# Values of mean nearest-neighbour distance, reflectance at 589 nm, extinction coefficient at 193 nm and density in crystals that contain carbon

The table lists the mean nearest-neighbour distance, reflectance at 589 nm, extinction coefficient at 193 nm and density of 6 crystals that contain carbon, calculated with BEEF-vdW in VASP.

\begin{tabular}{lrrrrr}
\hline
crystal & structure & mean nearest-neighbour distance (Å) & reflectance at 589 nm (\%) & extinction coefficient at 193 nm & density (g/cm³) \\
\hline
Se2C & P6\_3/mmc & 2.335 & 48.3 & 2.219 & 5.4 \\
Se2C & CdI2 type & 2.278 & 52.7 & 2.187 & 5.3 \\
ZnCN2 & R-3m & 1.479 & 16.6 & 1.160 & 3.9 \\
ZnCdC2N4 & P-3m1 & 1.507 & 15.8 & 1.114 & 4.3 \\
ZnCdC2N4 & R-3m & 1.506 & 15.8 & 1.059 & 4.3 \\
CdCN2 & R-3m & 1.532 & 15.1 & 1.046 & 4.5 \\
\hline
\end{tabular}

A higher extinction coefficient at 193 nm mostly goes with a higher reflectance at 589 nm. Se2C (P6_3/mmc) and Se2C (CdI2 type) do not follow this: Se2C (P6_3/mmc) has the higher extinction coefficient at 193 nm (2.219 against 2.187), but its reflectance at 589 nm is lower (48.3 % against 52.7 %). The extinction coefficient at 193 nm ranges from 1.046 for CdCN2 to 2.219 for Se2C (P6_3/mmc).